# Crystals that contain rubidium, calculated mean nearest-neighbour distance, density of states near the Fermi level and density

Calculations with PBE in VASP gave mean nearest-neighbour distance, density of states near the Fermi level and density for 8 crystals that contain rubidium, as tabulated below. The mean atomic mass column is derived from the formula and was not calculated.

\begin{tabular}{lrrrr}
\hline
crystal & mean nearest-neighbour distance (Å) & mean atomic mass (u) & DOS within 0.2 eV of the Fermi level (states/eV per atom) & density (g/cm³) \\
\hline
RbScRu2O6 (P4/mmm) & 2.0926 & 43 & 0.574 & 6.0 \\
RbGaCuN2 (P-4m2) & 2.2433 & 49 & 0.383 & 4.5 \\
RbNbF3 (cubic perovskite) & 2.3643 & 47 & 1.247 & 4.7 \\
RbCu4S3 (P4/mmm) & 2.4779 & 54 & 0.512 & 4.9 \\
Rb4CuBiBr3 (P-6m2) & 3.3422 & 95 & 0.316 & 3.2 \\
Rb2Bi3 (Fmmm) & 3.3894 & 160 & 0.312 & 5.9 \\
Rb5Au3 (P3m1) & 3.4415 & 127 & 0.536 & 3.7 \\
RbTl2Bi (Heusler) & 3.5987 & 176 & 0.173 & 8.1 \\
\hline
\end{tabular}

Density of states near the Fermi level and mean atomic mass tend to move in opposite directions: where density of states near the Fermi level is higher, mean atomic mass is usually lower. Compare Rb5Au3 and RbGaCuN2: Rb5Au3 has the higher density of states near the Fermi level (0.536 states/eV per atom, 0.383 states/eV per atom), yet its mean atomic mass of 127 u is higher than that of RbGaCuN2, 49 u. The 3 crystals that contain bismuth have a mean density of states near the Fermi level of 0.267 states/eV per atom. The others average 0.650 states/eV per atom.